The table below holds the distance to the site's neighbours, change in volume per atom and substitution energy of 9 boron-doped crystals that contain nitrogen, obtained from PET-OMat-S calculations performed in UPET.

| crystal | crystal structure | defect | mean distance to neighbours (Å) | change in volume (%) | substitution energy (eV) |
|---|---|---|---|---|---|
| Ti2InN | P6_3/mmc | B-doped, cell of 32 atoms | 2.1632 | 1.4 | 2.4 |
| TaNb3N4 | P-6m2 | B-doped, cell of 32 atoms | 2.2608 | 0.9 | 2.5 |
| Zr2CN | R-3m | B-doped, cell of 32 atoms | 2.3588 | 0.7 | 1.0 |
| Sc2AlN3 | Cmc2_1 | B-doped, cell of 36 atoms | 1.7827 | −0.4 | 1.8 |
| Si2SnN4 | P2_1/m | B-doped, cell of 28 atoms | 1.6379 | −2.3 | 2.8 |
| GaAl3N4 | P3m1 | B-doped, cell of 32 atoms | 1.6759 | −3.7 | 0.2 |
| GaN | zinc blende | B-doped, cell of 32 atoms | 1.6632 | −3.8 | 0.2 |
| Ge3N4 | P6_3/m | B-doped, cell of 28 atoms | 1.6256 | −3.9 | 0.3 |
| Si3Ge3N8 | Cc | B-doped, cell of 28 atoms | 1.6337 | −4.2 | 0.2 |

A larger change in volume per atom mostly goes with a larger distance to the site's neighbours. The trend does not hold for B-doped Ti2InN and B-doped Zr2CN. Although the change in volume per atom of B-doped Ti2InN is larger (1.4 % versus 0.7 %), its distance to the site's neighbours, 2.1632 Å, is smaller than that of B-doped Zr2CN, 2.3588 Å. At the extremes of change in volume per atom lie B-doped Ti2InN, with 1.4 %, and B-doped Si3Ge3N8, with −4.2 %.

All defects are neutral, and their energies refer to atoms exchanged with the pure elements.